The following table contains the band gap, density and lattice parameter a of 6 crystals with the rock-salt structure that contain sulfur. All values are calculated, using revTPSS in VASP.

```
crystal,band gap (eV),density (g/cm³),a (Å)
BaS,2.251,4.25,6.42
SrS,2.523,3.59,6.05
SnS,0.000,5.16,5.79
LuS,0.000,8.99,5.35
MgS,3.036,2.65,5.21
NiS,0.000,5.86,4.69
```

The density ranges from 2.65 g/cm³ for MgS to 8.99 g/cm³ for LuS. The band gap and the density tend to move in opposite directions: where the band gap is larger, the density is mostly lower.